I computed elastic constant C11 and longitudinal speed of sound for 12 crystals that contain gallium with LDA, using CP2K 2026.2. The results are in the table. The mean atomic mass is not a calculated result. It follows from the formula.

\begin{tabular}{lrrrr}
\hline
crystal & structure & C11 (GPa) & longitudinal speed of sound (km/s) & mean atomic mass (u) \\
\hline
Al2GaInO6 & R3 & 401 & 7.89 & 33.5 \\
AlGaS3 & R3c & 180 & 6.69 & 38.6 \\
GaInS3 & R32 & 147 & 5.24 & 56.1 \\
Ga2AsP & P-4m2 & 159 & 5.54 & 61.3 \\
GaCo & CsCl type & 263 & 5.77 & 64.3 \\
ZnAlGaSe4 & I-4 & 69 & 4.16 & 68.3 \\
Ga2SbP & P-4m2 & 133 & 4.93 & 73.0 \\
Al2GaBiAs2 & P3m1 & 113 & 4.49 & 80.4 \\
GaIn2BiP2 & P3m1 & 108 & 4.13 & 95.0 \\
GaIn2Sb2P & I-4m2 & 100 & 4.14 & 95.6 \\
GaIn2Sb3 & I-4m2 & 85 & 3.76 & 110.8 \\
GaInBi2 & P-4m2 & 70 & 3.02 & 150.6 \\
\hline
\end{tabular}

Of all entries, Al2GaInO6 has the highest elastic constant C11 (401 GPa) and ZnAlGaSe4 the lowest (69 GPa). A higher longitudinal speed of sound tends to go with a higher elastic constant C11, though not in every case. One exception: ZnAlGaSe4 has a higher longitudinal speed of sound than GaIn2BiP2, 4.16 km/s against 4.13 km/s, but its elastic constant C11 is lower, 69 GPa against 108 GPa.